## A table of minimum direct gap, electron affinity and ionisation energy for sheets that contain tin

For 11 sheets that contain tin, the minimum direct gap, electron affinity and ionisation energy were calculated with PBE, using VASP. The results are gathered in the table below. These calculations start from structures that had been relaxed with PBEsol, not with the method used for the values themselves.

| crystal | minimum direct gap (eV) | electron affinity (eV) | ionisation energy (eV) |
|---|---|---|---|
| ZrTiSnS6 | 0.9 | 5.55 | 6.335 |
| GeSnS4 | 1.2 | 5.44 | 6.466 |
| GeSnSe4 | 0.4 | 5.44 | 5.698 |
| ZrTiSnSe6 | 0.5 | 5.32 | 5.543 |
| Sn3Se4S2 | 1.3 | 5.12 | 6.158 |
| Sn3Se2S4 | 1.0 | 5.12 | 6.145 |
| PtSnS4 | 1.8 | 4.79 | 6.054 |
| CdSnSb2S6 | 1.2 | 4.79 | 5.629 |
| PtSnSe4 | 1.3 | 4.58 | 5.419 |
| CdSnAs2S6 | 1.5 | 4.57 | 5.692 |
| SnBr2 | 2.7 | 4.17 | 6.345 |

- The minimum direct gap and the electron affinity tend to move in opposite directions: where the minimum direct gap is larger, the electron affinity is mostly smaller.
- An exception is Sn3Se4S2. Its minimum direct gap (1.3 eV) is larger than that of CdSnSb2S6 (1.2 eV), while its electron affinity (5.12 eV) is larger than that of CdSnSb2S6 (4.79 eV).
- Of all the crystals listed, SnBr2 has the largest minimum direct gap, at 2.7 eV. The smallest minimum direct gap belongs to GeSnSe4, at 0.4 eV.
- If we take the 5 crystals that contain selenium, their mean minimum direct gap is 0.9 eV. For the remaining crystals it is 1.6 eV.